**Formation energy, effective electron mass and minimum direct gap for a set of crystals that contain nickel**

This file holds formation energy, effective electron mass and minimum direct gap for 10 crystals that contain nickel. The values come from PBE calculations run in Quantum ESPRESSO.

| crystal | structure | formation energy (eV/atom) | electron mass (mₑ) | minimum direct gap (eV) |
|---|---|---|---|---|
| Na2NiF6 | Fm-3m | -2.102 | 1.9 | 1.60 |
| Rb2NiTe2 | Immm | -0.636 | 0.5 | 0.65 |
| ZrNiGe | half-Heusler | -0.785 | 0.7 | 1.03 |
| Zr2NiPtGe2 | P-4m2 | -0.879 | 0.8 | 0.71 |
| Ti2NiPtGe2 | P-4m2 | -0.756 | 0.9 | 0.64 |
| Ti2NiPtSn2 | R3m | -0.661 | 1.4 | 0.99 |
| K2NiF6 | Fm-3m | -2.229 | 2.9 | 1.74 |
| Cs2NiF6 | Fm-3m | -2.244 | 5.2 | 1.84 |
| ZrHfNi2Sn2 | R3m | -0.655 | 0.6 | 0.91 |
| Hf2NiPtSn2 | R3m | -0.785 | 0.8 | 1.11 |

The effective electron mass is largest for Cs2NiF6 and smallest for Rb2NiTe2. The values are 5.2 mₑ and 0.5 mₑ. Sorting by effective electron mass roughly reverses the order by formation energy. Crystals with a larger effective electron mass mostly have a lower formation energy.

Ti2NiPtSn2 is an exception. Its effective electron mass is larger than that of ZrNiGe (1.4 mₑ against 0.7 mₑ). Yet its formation energy is higher: -0.661 eV/atom against -0.785 eV/atom. Of the crystals listed, 3 contain fluorine. On average their effective electron mass is 3.3 mₑ. The other crystals average 0.8 mₑ.